**Band gap, volume per atom and formation energy of crystals of space group Cc**

Listed below are 14 crystals of space group Cc with their band gap, volume per atom and formation energy, as obtained from r2SCAN calculations in GPAW 26.7.0. Unlike the other columns, the mean atomic mass is determined by the composition alone and does not come from the calculations.

```
crystal,band gap (eV),mean atomic mass (u),volume per atom (Å³),formation energy (eV/atom)
GaIn2Sb3,0.189,111,32.7,-0.232
Li2HgSiTeSe3,1.348,76,26.1,-0.761
Si2Ge3Sn,0.651,65,23.5,0.045
Si3Ge4Sn,0.295,62,23.0,0.077
InCuSeS,0.244,72,22.9,-0.609
LiAsSe2,0.896,60,22.7,-0.640
Na3BSe2S,2.617,39,22.6,-1.024
SnO2,2.923,50,22.2,-1.424
ZnSiAsP,1.432,50,20.1,-0.343
GeO2,4.154,35,16.1,-1.696
SiO2,6.369,20,14.9,-2.925
SiGeN2O,4.539,29,12.9,-1.196
WMoN2,0.000,77,10.1,-0.405
SiC3,1.703,16,7.4,0.675
```

Crystals with a higher mean atomic mass tend to have a larger volume per atom as well. An exception to this tendency is WMoN2: its mean atomic mass is higher than that of Na3BSe2S (77 u against 39 u), yet its volume per atom is smaller (10.1 Å³ against 22.6 Å³). The mean atomic mass of Li2HgSiTeSe3 is 76 u and that of WMoN2 is 77 u, so the two are close in this respect. Their volume per atom, however, is 26.1 Å³ and 10.1 Å³ respectively. The series SiO2 14.9 Å³, GeO2 16.1 Å³, SnO2 22.2 Å³ differs only in one element, taken from successive periods of the same group. The volume per atom becomes larger at every step. The volume per atom ranges from 7.4 Å³ for SiC3 to 32.7 Å³ for GaIn2Sb3.

Calculations of this kind do not show whether all of these crystals can be made. Some of them exist only on paper.